**Results for crystals that contain gallium: band gaps**

Calculations with PBEsol+D3(BJ) in GPAW 26.7.0 were carried out for 9 crystals that contain gallium. The table gives the resulting band gaps. All calculations were performed on structures that had been relaxed beforehand with PBE+D3(BJ). Unlike the other columns, the mean atomic mass is derived from the formula alone and was not calculated.

```
crystal,band gap (eV),mean atomic mass (u)
GaTeCl (Pnnm),2.1,77.6
GaSbTe2Se (R3m),0.0,105.1
GaIn3Se2S2 (P3m1),0.5,79.5
GaSbI (P-3m1),0.0,106.1
GaSbI3Cl3 (P3),1.7,84.8
Ga8Te4Se3S (P3m1),0.2,83.6
GaBiI (P-3m1),0.0,135.2
AlGa5N6 (P-6m2),1.4,38.3
GaTe (P6_3/mmc),0.0,98.7
```

Crystals with a larger band gap tend to have a lower mean atomic mass, although the relation is not strict. Not every pair follows the trend, however. GaSbI3Cl3 has a larger band gap than GaIn3Se2S2, with 1.7 eV compared with 0.5 eV, but its mean atomic mass of 84.8 u is higher than the 79.5 u of GaIn3Se2S2.